Below are 6 crystals of space group C2 that contain platinum. Their lattice parameter c, volume per atom and lattice parameter b were computed at the PBE level with VASP 6.6.1.

\begin{tabular}{lrrr}
\hline
crystal & c (Å) & volume per atom (Å³) & b (Å) \\
\hline
PdPtF8 & 6.71 & 13.6 & 6.04 \\
Mn4Pt3Si & 6.88 & 14.8 & 7.02 \\
Cu3Pt7 & 7.13 & 14.7 & 4.75 \\
Al8Ni2PtRu & 7.87 & 15.3 & 5.98 \\
Al8Cu3Pt & 7.96 & 15.3 & 6.08 \\
Al8Ag2PtRu & 8.37 & 16.8 & 5.79 \\
\hline
\end{tabular}

The largest volume per atom in the table belongs to Al8Ag2PtRu, at 16.8 Å³. The smallest belongs to PdPtF8, at 13.6 Å³. There is a general trend between the lattice parameter c and the volume per atom. It is not strict, but a larger lattice parameter c mostly means a larger volume per atom. An example against the trend is Cu3Pt7 compared with Mn4Pt3Si. With 7.13 Å against 6.88 Å, Cu3Pt7 has the larger lattice parameter c. Its volume per atom, however, is smaller: 14.7 Å³ against 14.8 Å³. Of the crystals in the table, 3 contain aluminium. Their average volume per atom is 15.8 Å³. For the remaining crystals the average is 14.4 Å³.